## Results for films with (110) faces: work function and density of states near the Fermi level

Here we report calculated work function and density of states near the Fermi level for 9 films with (110) faces. All values come from vdW-DF-cx calculations run in VASP. Structural relaxation was carried out separately, with PBEsol, ahead of these calculations.

```
crystal        crystal structure                     film  work function (eV)  DOS within 0.2 eV of the Fermi level (states/eV per atom)
PtGe2(110)                  Pnnm                   12.7 Å               4.431                                                       0.35
ZrAu2(110)                     –  10 Å, Au at the surface               4.501                                                       0.49
TiMoSi2(110)              P2_1/m                    9.2 Å               3.858                                                       0.63
ZrCdAu(110)                    –  10 Å, Cd at the surface               4.242                                                       0.87
Ta3Co2Mo(110)               Fmm2                    8.5 Å               4.505                                                       1.05
V3PtRu2(110)                   –  13 Å, Pt at the surface               5.141                                                       1.09
VRu(110)                       –  13 Å, Ru at the surface               4.800                                                       1.35
FeCo2Ni(110)              P4/mmm                    3.5 Å               4.818                                                       1.37
Ta2V(110)                 I4/mmm                   11.2 Å               4.863                                                       1.39
```

V3PtRu2(110) has the largest work function in the table, at 5.141 eV, and TiMoSi2(110) has the smallest work function, at 3.858 eV. Broadly, where the density of states near the Fermi level is higher, the work function is larger too. TiMoSi2(110) and PtGe2(110) run against this pattern. TiMoSi2(110) has the higher density of states near the Fermi level (0.63 states/eV per atom vs. 0.35 states/eV per atom), and still its work function, 3.858 eV, is smaller than the 4.431 eV found for PtGe2(110).